Each row of the table is one of 9 sheets that contain cadmium, with its electron affinity and ionisation energy as obtained from LDA calculations in GPAW. The calculations start from structures that were relaxed earlier with PBE+D3(BJ).

```
crystal                             form  electron affinity (eV)  ionisation energy (eV)
CdPbI4                          2 layers                     3.9                     6.1
CdMoTeO6                        2 layers                     5.3                     8.3
MgCdCl4                         3 layers                     4.5                     8.2
CdHgCl4                     single layer                     5.1                     7.8
ZnCd2Cl6                        2 layers                     4.5                     8.2
ZnCdCl4                         3 layers                     4.5                     8.1
CdCl2               parallel, Cl over Cd                     4.7                     8.2
CdI2      turned 180°, I over a deeper I                     4.0                     6.3
CdPb3O4                         2 layers                     3.0                     4.3
```

- The electron affinity ranges from 3.0 eV for CdPb3O4 to 5.3 eV for CdMoTeO6.
- Across most of the table, the crystals with a higher ionisation energy are also the ones with a larger electron affinity.
- CdHgCl4 and MgCdCl4 are one counterexample. The ionisation energy of MgCdCl4 (8.2 eV) is higher than that of CdHgCl4 (7.8 eV), but the electron affinity of MgCdCl4 (4.5 eV) is smaller than that of CdHgCl4 (5.1 eV).
- Taken together, the 5 crystals in the table that contain chlorine have a mean electron affinity of 4.7 eV. For the other crystals, the mean is 4.0 eV.